## Point defects in crystals that contain indium: substitution energy and maximum gap near the Fermi level

Below are 12 point defects in crystals that contain indium with their substitution energy and maximum gap near the Fermi level, all calculated with PBE using VASP.

| crystal | crystal structure | defect | substitution energy (eV) | max. gap near the Fermi level (eV) |
|---|---|---|---|---|
| GaInTe2 | – | Cd-doped, sheet, cell of 36 atoms | 0.52 | 0.82 |
| In2SeS | – | Cl-doped, sheet, cell of 36 atoms | 0.43 | 1.35 |
| Sc2InN3 | I4/mmm | C-doped, cell of 30 atoms | 3.17 | 0.27 |
| AlInO3 | P6_3/mmc | Si-doped, cell of 30 atoms | 2.62 | 1.90 |
| GaInN2 | Cm | Ge-doped, cell of 36 atoms | 0.98 | 0.23 |
| TaInSi2O8 | I-4m2 | Cd-doped, cell of 48 atoms | 3.37 | 3.50 |
| AlGaIn2P4 | P3m1 | Hg-doped, cell of 32 atoms | 2.16 | 0.61 |
| Sc2GaInN4 | I4/mmm | Ti-doped, cell of 32 atoms | -3.46 | 0.52 |
| Al2In3P5 | R3m | Sb-doped, cell of 30 atoms | 1.07 | 0.74 |
| Sc3In2N5 | C2/m | Zr-doped, cell of 30 atoms | 0.84 | 1.38 |
| CuInS2 | P6_3/mmc | Ni-doped, cell of 32 atoms | 1.05 | 0.24 |
| Sc7InN8 | C2/m | Y-doped, cell of 48 atoms | 0.67 | 0.37 |

The substitution energy gives no clear guide to the maximum gap near the Fermi level here. The maximum gap near the Fermi level ranges from 0.23 eV for Ge-doped GaInN2 to 3.50 eV for Cd-doped TaInSi2O8. The defects are neutral, and their energies are for atoms exchanged with the pure elements.